Table of change in volume per atom, maximum atomic spin moment and distance to the site's neighbours for point defects in crystals that contain copper

The table lists the change in volume per atom, maximum atomic spin moment and distance to the site's neighbours of 14 point defects in crystals that contain copper, calculated with PBE in VASP.

```
crystal     crystal structure                      defect  change in volume (%)  max. spin moment of an atom (μB)  mean distance to neighbours (Å)
Al4CuPt                  I422  Fe-doped, cell of 24 atoms                -1.077                             2.595                             2.95
Ni4CuAgSn2               R-3m                      25% Mn                 3.871                             3.452                             2.87
AlCu                     R-3m  Fe-doped, cell of 32 atoms                -1.752                             1.997                             2.65
Co3Cu3Pt2               P-4m2                      25% Ir                -0.452                             1.863                             2.61
MnNi4Cu3               I4/mmm                    16.7% Pd                 2.453                             3.495                             2.58
Al2CuRh                P4/mmm                      25% Fe                -1.754                             0.223                             2.52
Ni5Cu3                 I4/mmm                    16.7% Mn                 0.804                             3.340                             2.52
Li5CuSO2               P4/mmm   N-doped, cell of 36 atoms                -3.073                             0.475                             2.50
AlCoCu           half-Heusler  Cd-doped, cell of 24 atoms                 2.214                             0.862                             2.50
MnCu2SnS4               I-42m                    12.5% Mg                 1.843                             4.065                             2.46
CuAgS                    Pnma                    12.5% Mn                 4.364                             3.653                             2.33
Ti2CuS4                spinel  Fe-doped, cell of 28 atoms                 0.104                             2.737                             2.24
CaCuF4                 I4/mcm   O-doped, cell of 24 atoms                -0.721                             0.826                             1.83
LiCuPO4                   P-1   F-doped, cell of 28 atoms                 0.853                             0.564                             1.64
```

Crystals with a larger maximum atomic spin moment mostly have a larger change in volume per atom as well, though not without exception. Compare Fe-doped Al4CuPt and F-doped LiCuPO4: the maximum atomic spin moment is 2.595 μB for Fe-doped Al4CuPt and 0.564 μB for F-doped LiCuPO4, yet the change in volume per atom of Fe-doped Al4CuPt, -1.077 %, is smaller than that of F-doped LiCuPO4, 0.853 %. Of all entries, CuAgS with 12.5% Mn has the largest change in volume per atom, 4.364 %, and N-doped Li5CuSO2 the smallest, -3.073 %. Averaged over the 3 crystals that contain nickel, the change in volume per atom is 2.376 %, compared with 0.050 % for the rest.